Films that contain selenium: work function and net spin moment per atom

The following table brings together 8 films that contain selenium, with work function and net spin moment per atom for each, as calculated with LDA in the program SIESTA 5.4.2. The crystal structures used here had previously been brought to equilibrium with PBEsol.

```
crystal             crystal structure                     film  work function (eV)  net moment per atom (μB)
Fe3TeSe2(10-10)                     –  10 Å, Te at the surface                4.65                       1.0
Co3Se4(001)                      C2/m                    5.3 Å                5.09                       0.1
Ba2CoAg2Se2O2(100)             I4/mmm                    8.1 Å                3.83                       0.2
Fe3Te4Se2(010)                      –   9 Å, Se at the surface                5.05                       0.3
MnSe2(001)                       Pa-3                   11.6 Å                4.96                       0.7
FeSe(10-10)                         –  10 Å, Se at the surface                5.05                       1.0
Cr3Se4(001)                      C2/m                   11.2 Å                4.94                       1.4
Fe3Se2S(10-10)                      –   10 Å, S at the surface                5.23                       1.1
```

Comparing the work function with the net spin moment per atom reveals no obvious pattern among these crystals. At one end of the range stands Cr3Se4(001), whose net spin moment per atom of 1.4 μB is the largest here. At the other end is Co3Se4(001), with 0.1 μB. With a work function of 5.09 eV for Co3Se4(001) and 5.05 eV for FeSe(10-10), the two crystals are nearly matched, but their net spin moment per atom is not, at 0.1 μB and 1.0 μB.